**Volume per atom and Young's modulus for crystals of space group P4/mmm**

The table below lists the volume per atom and Young's modulus of 11 crystals of space group P4/mmm, calculated at the PET-OMat-S level with UPET.

| crystal | volume per atom (Å³) | Young's modulus (GPa) |
|---|---|---|
| Nb2CuRu | 15.693 | 152.6 |
| ZrGeN2 | 12.249 | 208.1 |
| ZnAl3Ni4 | 12.015 | 156.0 |
| Ti3Zn5 | 15.321 | 123.3 |
| MnFe5CoNi | 11.341 | 189.2 |
| SrCaTe2 | 35.511 | 53.9 |
| MnZn2Au | 14.925 | 100.4 |
| Sr2CaAsBr3 | 33.980 | 49.8 |
| MgVPCl | 17.828 | 103.5 |
| Ti2CoW | 14.647 | 163.4 |
| Pd4SiGe | 16.307 | 111.1 |

At the top of the range for Young's modulus is ZrGeN2, with 208.1 GPa. At the bottom is Sr2CaAsBr3, with 49.8 GPa. The data suggest that the volume per atom is generally smaller for crystals with a higher Young's modulus. This does not hold for every pair. Nb2CuRu has the higher Young's modulus (152.6 GPa against 100.4 GPa for MnZn2Au), yet its volume per atom is larger: 15.693 Å³ against 14.925 Å³.